Density, formation energy, net spin moment per atom and mean nearest-neighbour distance for a set of crystals of four elements

The table lists the density, formation energy, net spin moment per atom and mean nearest-neighbour distance of 16 crystals of four elements, calculated with PBEsol in VASP 6.6.1.

| crystal | structure | density (g/cm³) | formation energy (eV/atom) | net moment per atom (μB) | mean nearest-neighbour distance (Å) |
|---|---|---|---|---|---|
| FeCoNiPt | P4mm | 12.67 | 0.02 | 1.41 | 2.42 |
| MnGaAgPt | F-43m | 11.93 | -0.20 | 0.99 | 2.68 |
| Fe6Co4NiPt | C2/m | 10.04 | 0.01 | 1.93 | 2.44 |
| Mn3PtRu2Sb3 | P3m1 | 9.37 | -0.04 | 0.99 | 2.59 |
| Fe4Co2NiPd | Pmma | 9.21 | 0.04 | 1.80 | 2.49 |
| GaCo6PdN2 | P4/mmm | 9.04 | -0.17 | 0.67 | 2.00 |
| Mn2FeNi4Pd | P-4m2 | 9.04 | 0.01 | 1.48 | 2.51 |
| TaAl3Co6Ni2 | Pmm2 | 8.76 | -0.28 | 0.37 | 2.44 |
| Zr3HfCr2N6 | P-62m | 8.41 | -1.29 | 0.19 | 2.15 |
| Fe2NiPdB4 | Pm | 8.02 | -0.29 | 0.03 | 1.96 |
| La2TiInO6 | R-3 | 6.84 | -2.92 | 0.10 | 2.10 |
| ZrHfVSe6 | P3m1 | 6.60 | -0.81 | 0.21 | 2.68 |
| MnIn4FeO8 | F-43m | 6.38 | -1.47 | 0.65 | 2.08 |
| Sr2FeSO6 | Fm-3m | 5.51 | -1.89 | 0.41 | 1.95 |
| Zr2NbVO8 | Cmm2 | 5.34 | -3.01 | 0.17 | 2.00 |
| Ti2AlGaO6 | R3 | 4.87 | -2.66 | 0.20 | 1.92 |

In the table, Fe6Co4NiPt has the largest net spin moment per atom, at 1.93 μB, and Fe2NiPdB4 has the smallest net spin moment per atom, at 0.03 μB. A higher formation energy generally goes with a larger net spin moment per atom. Fe2NiPdB4 and Sr2FeSO6 run against this tendency. Fe2NiPdB4 has the higher formation energy, -0.29 eV/atom against -1.89 eV/atom, but its net spin moment per atom, 0.03 μB, is smaller than the 0.41 μB of Sr2FeSO6. The 4 crystals that contain platinum have a mean net spin moment per atom of 1.33 μB. The others have a mean of 0.52 μB.